Crystals of three elements: effective electron masses

Calculations with PW91, performed in GPAW 26.7.0, yield the effective electron masses of the 14 crystals of three elements listed below. The structures used here are those obtained earlier by relaxation with r2SCAN. The mean atomic mass given in the table is not a result of the calculations but follows directly from the chemical formula.

```json
[
  {"crystal": "Cd4Te3Se (P3m1)", "mean atomic mass (u)": 113.93, "electron mass (mₑ)": 0.050},
  {"crystal": "Zn2TeSe (P3m1)", "mean atomic mass (u)": 84.33, "electron mass (mₑ)": 0.085},
  {"crystal": "Ga2HgS4 (Ama2)", "mean atomic mass (u)": 66.90, "electron mass (mₑ)": 0.214},
  {"crystal": "Ga2HgS4 (Aem2)", "mean atomic mass (u)": 66.90, "electron mass (mₑ)": 0.184},
  {"crystal": "Zn2SeS (P3m1)", "mean atomic mass (u)": 60.45, "electron mass (mₑ)": 0.135},
  {"crystal": "Y3In4N7 (C2/m)", "mean atomic mass (u)": 58.86, "electron mass (mₑ)": 0.159},
  {"crystal": "YInN2 (P3m1)", "mean atomic mass (u)": 57.94, "electron mass (mₑ)": 0.176},
  {"crystal": "HfSiC2 (P3m1)", "mean atomic mass (u)": 57.65, "electron mass (mₑ)": 0.348},
  {"crystal": "Al4SbAs3 (P3m1)", "mean atomic mass (u)": 56.81, "electron mass (mₑ)": 0.138},
  {"crystal": "ScInO3 (R32)", "mean atomic mass (u)": 41.55, "electron mass (mₑ)": 0.359},
  {"crystal": "SnSiO4 (C2)", "mean atomic mass (u)": 35.13, "electron mass (mₑ)": 0.627},
  {"crystal": "MgGeN2 (Pna2_1)", "mean atomic mass (u)": 31.24, "electron mass (mₑ)": 0.248},
  {"crystal": "SiGeO4 (C2)", "mean atomic mass (u)": 27.45, "electron mass (mₑ)": 0.631},
  {"crystal": "ScAlN2 (Cm)", "mean atomic mass (u)": 24.99, "electron mass (mₑ)": 1.029}
]
```

The effective electron mass and the mean atomic mass tend to move in opposite directions across the table. The tendency does not hold for Ga2HgS4 (Ama2) and Al4SbAs3. With an effective electron mass of 0.214 mₑ, Ga2HgS4 (Ama2) exceeds Al4SbAs3 (0.138 mₑ), but the mean atomic mass of Ga2HgS4 (Ama2), 66.90 u, is higher than that of Al4SbAs3, 56.81 u. A further exception is Ga2HgS4 (Aem2), whose effective electron mass of 0.184 mₑ is larger than the 0.159 mₑ of Y3In4N7, while its mean atomic mass of 66.90 u is higher than that of Y3In4N7 (58.86 u). With respect to the effective electron mass, the extremes are ScAlN2 at 1.029 mₑ and Cd4Te3Se at 0.050 mₑ. Averaged over the 3 crystals that contain oxygen, the effective electron mass is 0.539 mₑ, compared with 0.251 mₑ for the others.